Calculations with r2SCAN in VASP 6.6.1 gave the maximum atomic spin moment and band gap on the k-point mesh of 9 crystals that contain fluorine, which are collected in the table. The structures used were those relaxed previously with PBE+U, a separate method. Gaps under 0.1 eV are given as zero. Mean atomic masses follow from the formulas alone and are not part of the computed results.

```
crystal      structure  max. spin moment of an atom (μB)  gap on the k-point mesh (eV)  mean atomic mass (u)
V9FeO15F5         Amm2                               4.1                          0.00                  28.3
Mn3PF12          Im-3m                               4.4                          0.00                  26.5
Hf2MnCu2F14         P1                               4.5                          0.00                  42.4
LiMnOF2           C2/c                               3.8                          0.70                  23.2
Rb2VInF6           P-1                               1.9                          1.10                  45.1
Sr2NiF6           Cmce                               1.8                          2.05                  38.7
RbK2MnF7        P4/mbm                               2.8                          2.12                  32.0
BaInNiF7          C2/c                               1.8                          2.30                  44.4
LiNiAgF4        P4_122                               1.8                          2.35                  35.6
```

Of the crystals listed, 3 contain nickel. Their mean maximum atomic spin moment is 1.8 μB, while that of the others is 3.6 μB. As a tendency, the crystals whose band gap on the k-point mesh is larger show a smaller maximum atomic spin moment. Against the tendency, RbK2MnF7 shows a larger band gap on the k-point mesh than Rb2VInF6 (2.12 eV against 1.10 eV) together with a larger maximum atomic spin moment (2.8 μB against 1.9 μB).